Crystals of space group Pm that contain sulfur and their formation energies

We look at the formation energies of 11 crystals of space group Pm that contain sulfur. The numbers are calculated, not measured. The method is r2SCAN+D3(BJ), and the program is VASP 6.6.1. Mean atomic mass needs no calculation of the crystal. The formula fixes it.

```
crystal	mean atomic mass (u)	formation energy (eV/atom)
TaNbMo2S8	60.19	-1.154
TaWSe2S2	97.81	-0.932
W3MoTe2Se2S4	99.07	-0.673
NbWSe2S2	83.13	-0.955
In2Bi2Te3S3	112.66	-0.435
Re2W2Se7S	110.41	-0.426
Hf2Sn2Se5S3	90.45	-1.025
Nb2W2Te3S5	91.38	-0.785
VWMo2S8	56.93	-0.877
W3MoTe2Se5S	110.80	-0.540
Mo2SeS3	61.18	-0.977
```

The formation energy is highest for Re2W2Se7S (-0.426 eV/atom). It is lowest for TaNbMo2S8 (-1.154 eV/atom). The mean atomic mass and the formation energy tend to go together. A higher mean atomic mass mostly comes with a higher formation energy. An exception appears with Hf2Sn2Se5S3 and VWMo2S8. Of the two, Hf2Sn2Se5S3 has the higher mean atomic mass: 90.45 u versus 56.93 u. Its formation energy, however, is lower: -1.025 eV/atom versus -0.877 eV/atom. Split the table into two groups. The 4 crystals that contain tellurium average -0.608 eV/atom in formation energy. The rest average -0.907 eV/atom.